We start with 21 crystals of space group Pm. Their effective electron mass and volume per atom were calculated with PBEsol in VASP 6.6.1, and the table shows the results. The mean atomic mass was not obtained from the calculations but simply worked out from each formula.

| crystal | electron mass (mₑ) | mean atomic mass (u) | volume per atom (Å³) |
|---|---|---|---|
| MgHgSe2 | 0.073 | 95.7 | 27.507 |
| Mg5Zn3Cd2Te10 | 0.119 | 90.9 | 31.878 |
| Zn3HgSe4 | 0.052 | 89.1 | 23.921 |
| Cs2Mg2I3BrCl2 | 0.302 | 84.6 | 35.168 |
| La8Se3N4O3 | 0.849 | 80.7 | 21.622 |
| Zn6Te3Se2S | 0.098 | 80.4 | 24.466 |
| Zn8Cd2TeSeS8 | 0.136 | 60.5 | 21.439 |
| LaLuY2O6 | 1.103 | 58.8 | 13.760 |
| Y2ScIn5N8 | 0.127 | 56.8 | 12.836 |
| Ga3InS4 | 0.333 | 56.5 | 20.737 |
| AlGaIn2P4 | 0.127 | 56.3 | 22.671 |
| Ta3Al3N8 | 0.959 | 52.6 | 13.272 |
| Zn6Be2TeSeS6 | 0.184 | 50.6 | 19.380 |
| MgZn2SnO4 | 0.397 | 42.2 | 13.378 |
| YScAlInN4 | 0.340 | 41.5 | 11.608 |
| AlGa2AsN4 | 0.433 | 37.2 | 11.799 |
| Al5Ga3In2N10 | 0.272 | 35.7 | 9.481 |
| Mg3Zn5O8 | 0.236 | 33.0 | 11.857 |
| NaAgH2S2 | 0.267 | 32.8 | 17.162 |
| Ge2SiN4 | 0.329 | 32.8 | 11.694 |
| Si5SnN8 | 0.511 | 26.5 | 11.339 |

At one end of the range is Cs2Mg2I3BrCl2, whose volume per atom is largest in the table at 35.168 Å³, and at the other end is Al5Ga3In2N10, whose volume per atom is smallest, at 9.481 Å³. A higher mean atomic mass and a larger volume per atom tend to go together in these crystals, even if not every crystal fits the pattern. Look at YScAlInN4 and NaAgH2S2 to see that the rule is not strict: YScAlInN4 has a higher mean atomic mass (41.5 u against 32.8 u), but a smaller volume per atom (11.608 Å³ against 17.162 Å³). The 8 crystals that contain nitrogen have a mean volume per atom of 12.956 Å³, while the rest average 21.794 Å³.